### Calculated layer spacing and mean nearest-neighbour distance of sheets that contain selenium

In this section I turn to 13 sheets that contain selenium. Their layer spacing and mean nearest-neighbour distance, as listed below, come from calculations with rev-vdW-DF2 that I carried out in VASP 6.6.1.

```
crystal,form,layer spacing (Å),mean nearest-neighbour distance (Å)
ScGe2SbSe5,"parallel, Se over a deeper Se",16.09,2.759
GeBiSbSe4,2 layers,13.15,2.808
Ge3TeSeS,3 layers,10.72,2.651
GeSn3Se4,2 layers,8.29,2.759
GaInSe2,2 layers,8.20,2.581
HgPbSe2,3 layers,8.04,2.733
WTeSe,3 layers,6.81,2.616
WSe2,"parallel, Se over a hollow",6.56,2.545
Hf2TeSeS2,2 layers,6.26,2.616
GeSe2,4 layers,6.10,2.587
ZrPt2Te3Se3,2 layers,6.03,2.609
GeSnSe3S,2 layers,5.96,2.568
TiSeS,4 layers,5.90,2.461
```

There is a tendency, though not a strict one, for the mean nearest-neighbour distance to increase with the layer spacing. Consider GaInSe2 and Hf2TeSeS2. The layer spacing is 8.20 Å for GaInSe2 and 6.26 Å for Hf2TeSeS2, so GaInSe2 has the larger layer spacing. Its mean nearest-neighbour distance, however, is smaller: 2.581 Å, as against 2.616 Å. I have separated the 6 crystals that contain germanium from the rest. Their mean layer spacing is 10.05 Å, against 6.83 Å for the others. Of the crystals in the table, ScGe2SbSe5 has the largest layer spacing, 16.09 Å, and TiSeS the smallest, 5.90 Å.